Crystals with the antifluorite structure: Fermi velocity and mean nearest-neighbour distance

This page collects calculated values of Fermi velocity and mean nearest-neighbour distance for 8 crystals with the antifluorite structure. All calculations were carried out in VASP with optB88-vdW.

| crystal | mean Fermi velocity (×10⁵ m/s) | mean nearest-neighbour distance (Å) |
|---|---|---|
| Al2Pt | 9.9 | 2.5727 |
| Al2Au | 10.9 | 2.6221 |
| Ga2Pt | 9.2 | 2.6044 |
| In2Pt | 10.7 | 2.8029 |
| Al2Co | 5.6 | 2.4441 |
| Ga2Au | 11.1 | 2.6910 |
| Mg2Pt | 9.7 | 2.7057 |
| Cu2O | 1.1 | 2.2323 |

The mean nearest-neighbour distances range from 2.2323 Å for Cu2O to 2.8029 Å for In2Pt. A higher Fermi velocity usually goes with a larger mean nearest-neighbour distance in this table. A case that does not fit is the comparison of Al2Au (Fermi velocity 10.9 ×10⁵ m/s, mean nearest-neighbour distance 2.6221 Å) with Mg2Pt (Fermi velocity 9.7 ×10⁵ m/s, mean nearest-neighbour distance 2.7057 Å), where the higher Fermi velocity is accompanied by a smaller mean nearest-neighbour distance.